# Crystals that contain gallium: band gap and formation energy

This table covers 9 crystals that contain gallium. Its columns give the band gap and formation energy, computed with r2SCAN using VASP. The mean atomic mass is the exception among the columns. It follows from the formula alone.

| crystal | structure | mean atomic mass (u) | band gap (eV) | formation energy (eV/atom) |
|---|---|---|---|---|
| Ga4In3TlC6 | Pm | 64 | 0.0 | 0.8110 |
| AlGa2Ag3S6 | P31c | 57 | 1.5 | -0.6097 |
| GaIn4B3Sb8 | P3m1 | 96 | 0.0 | 0.2290 |
| Ga4BSb2As3 | R3m | 76 | 0.0 | -0.1801 |
| HfGaAu | half-Heusler | 148 | 0.7 | -0.5869 |
| Sc2GaB3Sb6 | P3m1 | 77 | 0.0 | 0.1865 |
| Ga4C | Pm-3m | 58 | 0.0 | 0.7398 |
| ScAl2GaAs4 | I4/mmm | 59 | 0.0 | -0.4519 |
| GaIn3Te4 | Cmcm | 116 | 0.3 | -0.3724 |

In the table, Ga4In3TlC6 has the highest formation energy. That value is 0.8110 eV/atom. At the other end sits AlGa2Ag3S6, with -0.6097 eV/atom. Now compare the band gap with the formation energy. Crystals whose band gap is larger mostly have a lower formation energy. This is a tendency, not a strict rule. GaIn3Te4 and ScAl2GaAs4 break the pattern. The band gap of GaIn3Te4 is larger: 0.3 eV against 0.0 eV. But its formation energy is higher: -0.3724 eV/atom against -0.4519 eV/atom.